We calculated the transverse speed of sound and elastic constant C11 of 11 crystals that contain phosphorus. The method was PBE+D3(BJ), and the program was GPAW. The results fill the table below. No calculation went into the mean atomic mass. The formula determines it.

\begin{tabular}{lrrrr}
\hline
crystal & structure & mean atomic mass (u) & transverse speed of sound (km/s) & C11 (GPa) \\
\hline
In3AsP2 & I-4m2 & 80.2 & 2.4 & 109 \\
InP & zinc blende & 72.9 & 2.6 & 93 \\
GaIn3P4 & P-43m & 67.3 & 2.8 & 101 \\
Ga3As2P & P3m1 & 65.0 & 3.0 & 142 \\
Al2GaAs2P & I-4m2 & 50.8 & 3.3 & 144 \\
GaP & zinc blende & 50.3 & 3.5 & 132 \\
Al3As2P & P3m1 & 43.6 & 3.6 & 143 \\
Al3AsP2 & I-4m2 & 36.3 & 4.0 & 152 \\
Al3AsP2 & P3m1 & 36.3 & 4.0 & 152 \\
LiBeP & P4/nmm & 15.6 & 4.9 & 196 \\
GaB3P4 & P-43m & 28.3 & 5.7 & 258 \\
\hline
\end{tabular}

At the top for elastic constant C11 stands GaB3P4, with 258 GPa. At the bottom stands InP, with 93 GPa. The transverse speed of sound and the elastic constant C11 tend to rise together. Where the transverse speed of sound is higher, the elastic constant C11 is usually higher too. Not every crystal fits. InP has a higher transverse speed of sound than In3AsP2, 2.6 km/s against 2.4 km/s. Yet its elastic constant C11 is lower, 93 GPa against 109 GPa. On average, the elastic constant C11 is 101 GPa for the 3 crystals that contain indium, and 165 GPa for the others.